### Crystals that contain silicon: computed mean nearest-neighbour distance, formation energy and density

We calculated mean nearest-neighbour distance, formation energy and density for 15 crystals that contain silicon with PET-MAD-S 1.6+D3(BJ) in UPET, and the results are collected in the table below. Mean atomic mass is listed for reference only. It comes from the formula, not from the calculations.

| crystal | structure | mean nearest-neighbour distance (Å) | formation energy (eV/atom) | density (g/cm³) | mean atomic mass (u) |
|---|---|---|---|---|---|
| W2MoSi3Ge3 | C2 | 2.58 | -0.136 | 10.20 | 85.1 |
| W2MoSi6 | C222 | 2.54 | -0.367 | 8.94 | 70.2 |
| SiGe2Pb3C6 | P31m | 2.00 | 0.978 | 8.16 | 72.3 |
| Hf2SiGe3N8 | C2 | 1.83 | -0.877 | 7.53 | 51.1 |
| Hf2Si3GeN8 | Pm | 1.79 | -1.147 | 6.04 | 44.7 |
| ZnSiN2 | R3m | 1.77 | -0.739 | 4.89 | 30.4 |
| Si3Ge3N8 | R3 | 1.76 | -0.723 | 4.78 | 29.6 |
| Ge2SiN4 | P2_1/m | 1.77 | -0.609 | 4.72 | 32.8 |
| Si3SnC4 | P3m1 | 1.90 | 0.047 | 4.48 | 31.4 |
| Mg2SiSnN4 | I-4 | 1.88 | -0.972 | 4.32 | 31.4 |
| ScVSi2 | Pmn2_1 | 2.46 | -0.665 | 4.23 | 38.0 |
| Zr3Si3N8 | P-6 | 1.83 | -1.326 | 4.18 | 33.6 |
| MgSiAs2 | I-42d | 2.41 | -0.411 | 3.64 | 50.6 |
| Si2Se3S | P1 | 2.21 | -0.577 | 3.30 | 54.2 |
| SiBPN4 | R3 | 1.49 | -1.010 | 2.56 | 18.0 |

- Sorting by mean nearest-neighbour distance mostly sorts by mean atomic mass as well: crystals with a larger mean nearest-neighbour distance generally show a higher mean atomic mass.
- The trend breaks for Si3SnC4 and Hf2Si3GeN8. With 1.90 Å against 1.79 Å, the mean nearest-neighbour distance of Si3SnC4 is larger, while its mean atomic mass of 31.4 u is lower than the 44.7 u of Hf2Si3GeN8.
- Another exception is ScVSi2 compared with SiGe2Pb3C6. ScVSi2 has the larger mean nearest-neighbour distance (2.46 Å against 2.00 Å), yet its mean atomic mass of 38.0 u is lower than the 72.3 u of SiGe2Pb3C6.
- For mean nearest-neighbour distance, the range runs from 1.49 Å for SiBPN4 up to 2.58 Å for W2MoSi3Ge3.

One caveat: not all of these crystals are known to be makeable, and calculations of this kind do not settle that. Some are paper-only.